## Films with (10-10) faces: mean nearest-neighbour distance and work function

The table below lists mean nearest-neighbour distance and work function for 17 films with (10-10) faces. All values were calculated at the PBEsol level with VASP.

| crystal | crystal structure | film | mean nearest-neighbour distance (Å) | work function (eV) |
|---|---|---|---|---|
| Sc(10-10) | hcp | 5.7 Å | 3.030 | 3.50 |
| Ag(10-10) | hcp | 7.4 Å | 2.811 | 4.51 |
| PtBi(10-10) | NiAs type | 15.1 Å | 2.783 | 4.15 |
| PdPt(10-10) | – | 9 Å, Pt at the surface | 2.657 | 5.75 |
| PdTe2(10-10) | – | 10 Å, Te at the surface | 2.639 | 4.85 |
| Rh7Si2Pb5(10-10) | – | 11 Å, Si at the surface | 2.539 | 4.27 |
| CoRh(10-10) | NiAs type | 9.1 Å | 2.484 | 4.95 |
| AlCu2Sn(10-10) | – | 7 Å, Al at the surface | 2.475 | 4.26 |
| Al2CuIr(10-10) | P6_3mc | 7.2 Å | 2.467 | 4.33 |
| ZnAlNiSn(10-10) | – | 7 Å, Al at the surface | 2.444 | 4.31 |
| Ni3Mo2P(10-10) | P6_3/mmc | 12.2 Å | 2.385 | 4.83 |
| TaN(10-10) | NiAs type | 10.2 Å | 2.152 | 4.12 |
| HfTiN2(10-10) | P-3m1 | 10.5 Å | 2.131 | 4.10 |
| Ti2CO(10-10) | R-3m | 3.5 Å | 1.973 | 3.12 |
| Ti2CN(10-10) | R-3m | 5.2 Å | 1.945 | 3.98 |
| WN(10-10) | wurtzite | 5.0 Å | 1.913 | 5.01 |
| LiC6(10-10) | P6/mmm | 11.2 Å | 1.511 | 5.56 |

Sorting the crystals by mean nearest-neighbour distance gives no systematic ordering of the work function. In this table the mean nearest-neighbour distance is largest for Sc(10-10) and smallest for LiC6(10-10), with values of 3.030 Å and 1.511 Å.